## Calculated defect formation energy and outward shift of the neighbours of germanium vacancies in crystals that contain germanium

Listed are 10 germanium vacancies in crystals that contain germanium with their defect formation energy and outward shift of the neighbours, all computed at the PET-OMat-S level in UPET 0.3.1.

```
crystal    crystal structure                                                defect  defect formation energy (eV)  mean outward shift of neighbours (Å)
GeBiSbTe4                  –                   Ge vacancy, sheet, cell of 27 atoms                           1.2                                -0.184
Si3Ge5                  P3m1            Ge vacancy (site 1 of 5), cell of 31 atoms                           2.3                                -0.202
SiGe                     R3m            Ge vacancy (site 1 of 4), cell of 31 atoms                           3.2                                -0.159
Si3Ge3SnC               Pmm2  Ge vacancy (next to 2 Si and 2 Sn), cell of 31 atoms                           0.2                                -0.404
Ge3As4                 P-43m                          Ge vacancy, cell of 27 atoms                           0.7                                -0.720
HfGe2                   Cmcm            Ge vacancy (8-fold site), cell of 29 atoms                           0.3                                -0.063
Ge                  P6_3/mmc            Ge vacancy (site 2 of 2), cell of 31 atoms                           2.4                                -0.164
Ge2SiN4                I-42d                          Ge vacancy, cell of 27 atoms                           7.8                                 0.074
Si3Ge3N8                  Pm            Ge vacancy (site 2 of 3), cell of 27 atoms                           8.8                                 0.080
SiGe3O8                 P2/m            Ge vacancy (site 2 of 2), cell of 47 atoms                          11.1                                 0.054
```

The Ge vacancy in SiGe3O8 has the highest defect formation energy in the table (11.1 eV), the Ge vacancy in Si3Ge3SnC the lowest defect formation energy (0.2 eV). As a rule, the defect formation energy is higher where the outward shift of the neighbours is larger. The Ge vacancy in HfGe2 is an exception: its outward shift of the neighbours is larger than that of the Ge vacancy in Si3Ge5 (-0.063 Å against -0.202 Å), yet its defect formation energy is lower (0.3 eV against 2.3 eV).

Each defect is neutral, and its energy is for exchange of atoms with the pure elements.